# Calculated volume per atom, density and band gap of crystals that contain silicon

The following table lists 9 crystals that contain silicon together with their volume per atom, density and band gap, values that were obtained from rSCAN calculations carried out in VASP 6.6.1. Whereas the other quantities were calculated, the mean atomic mass is obtained directly from the formula of each crystal.

```json
[
  {"crystal": "SiO2", "structure": "P3_221", "volume per atom (Å³)": 12.6, "density (g/cm³)": 2.64, "band gap (eV)": 6.580, "mean atomic mass (u)": 20.0},
  {"crystal": "MgSiO3", "structure": "Cmcm", "volume per atom (Å³)": 8.1, "density (g/cm³)": 4.14, "band gap (eV)": 6.043, "mean atomic mass (u)": 20.1},
  {"crystal": "TiSiO4", "structure": "Pmc2_1", "volume per atom (Å³)": 18.1, "density (g/cm³)": 2.14, "band gap (eV)": 4.128, "mean atomic mass (u)": 23.3},
  {"crystal": "SiGeO4", "structure": "P2_1", "volume per atom (Å³)": 15.3, "density (g/cm³)": 2.97, "band gap (eV)": 5.194, "mean atomic mass (u)": 27.5},
  {"crystal": "SnSiO4", "structure": "I-4", "volume per atom (Å³)": 17.8, "density (g/cm³)": 3.27, "band gap (eV)": 3.974, "mean atomic mass (u)": 35.1},
  {"crystal": "CoSi2", "structure": "fluorite", "volume per atom (Å³)": 12.5, "density (g/cm³)": 5.10, "band gap (eV)": 0.000, "mean atomic mass (u)": 38.4},
  {"crystal": "NbMoSiC", "structure": "P3m1", "volume per atom (Å³)": 13.3, "density (g/cm³)": 7.17, "band gap (eV)": 0.000, "mean atomic mass (u)": 57.2},
  {"crystal": "ZrSi", "structure": "CsCl type", "volume per atom (Å³)": 18.1, "density (g/cm³)": 5.46, "band gap (eV)": 0.000, "mean atomic mass (u)": 59.7},
  {"crystal": "CoNi2PtSi2Ge2", "structure": "Pm", "volume per atom (Å³)": 13.3, "density (g/cm³)": 8.95, "band gap (eV)": 0.000, "mean atomic mass (u)": 71.6}
]
```

In most cases, a crystal whose mean atomic mass is higher than that of another has the smaller band gap of the two, though some pairs depart from this pattern. The comparison between SiGeO4 and TiSiO4 does not fit this picture. The mean atomic mass of SiGeO4 is 27.5 u, higher than the 23.3 u of TiSiO4, but the band gap of SiGeO4 is larger, at 5.194 eV compared with 4.128 eV. Averaging the band gap separately gives 5.184 eV for the 5 crystals that contain oxygen and 0.000 eV for the rest of the table.